All 8 crystals of space group P31m that contain sulfur in the table were calculated in GPAW with PBE, and the lattice parameter a, density and formation energy given are the resulting values.

| crystal | a (Å) | density (g/cm³) | formation energy (eV/atom) |
|---|---|---|---|
| Na2LiGa3Se3S3 | 6.4301 | 4.1 | −0.78 |
| ZnBe5Cd3Hg3S12 | 6.6116 | 4.8 | −0.59 |
| Mg2Zn3SnSe3S3 | 6.9572 | 3.9 | −0.78 |
| Zn6Te2SeS3 | 7.0163 | 4.8 | −0.63 |
| Zn3Hg3TeSe3S2 | 7.2839 | 6.4 | −0.42 |
| Cd6Te2SeS3 | 7.5719 | 5.2 | −0.55 |
| Hg6Te2SeS3 | 7.6668 | 7.3 | −0.17 |
| ZnHg8Te6S3 | 7.8161 | 7.2 | −0.20 |

The lattice parameter a and the formation energy go roughly together in this table, in that a larger lattice parameter a usually comes with a higher formation energy. One exception is Mg2Zn3SnSe3S3 against ZnBe5Cd3Hg3S12: Mg2Zn3SnSe3S3 has the larger lattice parameter a (6.9572 Å against 6.6116 Å), yet its formation energy is lower, at −0.78 eV/atom compared with −0.59 eV/atom.